## Calculated minimum direct gap, electron affinity and ionisation energy for films that contain phosphorus

Here are calculated values for 9 films that contain phosphorus, covering minimum direct gap, electron affinity and ionisation energy, obtained with PBEsol using VASP. The crystal structures were relaxed beforehand with r2SCAN.

```
crystal,crystal structure,film,minimum direct gap (eV),electron affinity (eV),ionisation energy (eV)
Ca4P2O(100),I4/mmm,11.3 Å,0.2,2.72,2.93
BaCd2P2(11-20),P-3m1,4.5 Å,1.1,2.93,4.01
In6SbAs2P3(10-10),P31m,19.5 Å,0.5,4.34,4.79
Al2PN(100),P-4m2,16.0 Å,1.1,4.21,4.82
B2PN(11-20),R3m,8.6 Å,0.9,4.66,4.86
AlBPN(11-20),P3m1,7.9 Å,1.7,3.53,5.22
Al6SbAs3P2(010),Cm,6.1 Å,1.2,4.46,5.34
B4PN3(010),Cm,6.8 Å,1.7,4.57,5.69
P3N5(100),Imm2,5.2 Å,1.9,4.95,6.75
```

The electron affinity is largest for P3N5(100), at 4.95 eV, and smallest for Ca4P2O(100), at 2.72 eV. As a rough rule in this table, the ionisation energy is higher for crystals whose electron affinity is larger, although not every pair follows it. One pair that goes against the trend is In6SbAs2P3(10-10) and AlBPN(11-20). The electron affinity is 4.34 eV for In6SbAs2P3(10-10) and 3.53 eV for AlBPN(11-20), while the ionisation energy is 4.79 eV and 5.22 eV, so the ionisation energy of In6SbAs2P3(10-10) is lower despite its larger electron affinity. The 5 crystals that contain nitrogen have a mean electron affinity of 4.38 eV, against 3.61 eV for the rest.